## Table of formation energy and volume per atom for a set of crystals of space group Imm2

The following table gives calculated values for 9 crystals of space group Imm2. The formation energy and volume per atom were computed with PBE, and all runs were performed with Quantum ESPRESSO.

```json
[
  {"crystal": "HfTi3O8", "formation energy (eV/atom)": -3.1336, "volume per atom (Å³)": 11.2},
  {"crystal": "ZrHf2Nb2N5", "formation energy (eV/atom)": -1.4454, "volume per atom (Å³)": 11.4},
  {"crystal": "AlGa4N5", "formation energy (eV/atom)": -0.6347, "volume per atom (Å³)": 11.5},
  {"crystal": "Ti3MoN2", "formation energy (eV/atom)": -1.0817, "volume per atom (Å³)": 12.6},
  {"crystal": "LuYGaN3", "formation energy (eV/atom)": -1.1087, "volume per atom (Å³)": 12.8},
  {"crystal": "Sr2RhS2O2", "formation energy (eV/atom)": -1.4609, "volume per atom (Å³)": 18.7},
  {"crystal": "Zr2HfNi3Sn3", "formation energy (eV/atom)": -0.6663, "volume per atom (Å³)": 19.3},
  {"crystal": "GeSn3C2", "formation energy (eV/atom)": 0.6706, "volume per atom (Å³)": 21.6},
  {"crystal": "Cd3TeSeS", "formation energy (eV/atom)": -0.5469, "volume per atom (Å³)": 30.6}
]
```

The values of formation energy are bounded by those of GeSn3C2 and HfTi3O8, at 0.6706 eV/atom and -3.1336 eV/atom respectively. A larger volume per atom is, for the most part, accompanied by a higher formation energy. The comparison of Sr2RhS2O2 with AlGa4N5 runs against this tendency. Although the volume per atom of Sr2RhS2O2 is larger, at 18.7 Å³ compared with 11.5 Å³, its formation energy of -1.4609 eV/atom is lower than the -0.6347 eV/atom of AlGa4N5.